The table below lists the maximum gap near the Fermi level and maximum atomic spin moment of 9 copper-doped crystals. All values were calculated with PBEsol in Quantum ESPRESSO 7.5.

```
crystal    crystal structure                      defect  max. gap near the Fermi level (eV)  max. spin moment of an atom (μB)
MnS                     R-3m  Cu-doped, cell of 28 atoms                                 0.2                             3.927
NiCO3                   R-3c  Cu-doped, cell of 40 atoms                                 0.8                             1.518
Cs2MnCl4              I4/mmm  Cu-doped, cell of 28 atoms                                 1.4                             4.216
MnCO3                   R-3c  Cu-doped, cell of 40 atoms                                 1.7                             4.103
ScTaPb2O6               Amm2  Cu-doped, cell of 40 atoms                                 1.7                             0.558
Nb2O5                   C2/c  Cu-doped, cell of 42 atoms                                 1.8                             0.996
Mg2SiSnO6                 R3  Cu-doped, cell of 40 atoms                                 1.9                             0.629
Mg3H3N                 Pm-3m  Cu-doped, cell of 28 atoms                                 2.0                             0.401
Cs2MgZnF6              Fm-3m  Cu-doped, cell of 40 atoms                                 3.4                             0.728
```

The maximum gap near the Fermi level was largest for Cu-doped Cs2MgZnF6, at 3.4 eV, and smallest for Cu-doped MnS, at 0.2 eV. A tendency was apparent for the maximum gap near the Fermi level to be smaller in crystals whose maximum atomic spin moment was larger. This did not hold for Cu-doped Cs2MnCl4 and Cu-doped MnS. The maximum atomic spin moment of Cu-doped Cs2MnCl4, 4.216 μB, exceeded that of Cu-doped MnS, 3.927 μB, but the maximum gap near the Fermi level of Cu-doped Cs2MnCl4 was larger, at 1.4 eV against 0.2 eV. Cu-doped MnCO3 and Cu-doped NiCO3 also departed from the tendency: the maximum atomic spin moment of Cu-doped MnCO3 was larger (4.103 μB compared with 1.518 μB), but its maximum gap near the Fermi level (1.7 eV) was larger than the maximum gap near the Fermi level of Cu-doped NiCO3 (0.8 eV). Among the crystals in the table, 3 contain magnesium. Their mean maximum gap near the Fermi level was 2.4 eV, while that of the others was 1.3 eV.